## Calculated density and mean nearest-neighbour distance of crystals that contain manganese

We look at the density and mean nearest-neighbour distance of 12 crystals that contain manganese. The numbers are calculated, not measured. The method is SevenNet-l3i5, and the program is SevenNet 0.13.0. The mean atomic mass follows from the formula, not from the calculations.

```
crystal      structure  density (g/cm³)  mean atomic mass (u)  mean nearest-neighbour distance (Å)
YMn2O4            R-3m             4.71                 37.54                                 2.08
YMn2O4            C2/c             4.63                 37.54                                 2.05
MnZnS2            P3m1             3.60                 46.11                                 2.39
CaZrMn2Co2        Imm2             6.71                 59.84                                 2.58
Mn3GaFe3As       P-4m2             8.05                 59.62                                 2.56
MnCO3             R-3c             3.54                 22.99                                 1.49
La2MnFeO6       P4/mmm             6.53                 48.46                                 2.13
Mn3Ge       Cu3Au type             8.07                 59.36                                 2.58
Mn3Pd       Cu3Au type             9.47                 67.81                                 2.56
MnCoN2             R3m             6.09                 35.47                                 1.81
CsYMn2O6         P-6m2             5.17                 42.77                                 2.12
Sr2TiMnO6       P4/mmm             5.19                 37.40                                 2.10
```

A larger mean nearest-neighbour distance usually means a higher mean atomic mass in this table. The link is a tendency, not an exact one. Mn3Ge and Mn3Pd do not fit the tendency. Mn3Ge has a larger mean nearest-neighbour distance (2.58 Å, against 2.56 Å for Mn3Pd). Its mean atomic mass is lower all the same (59.36 u, against 67.81 u).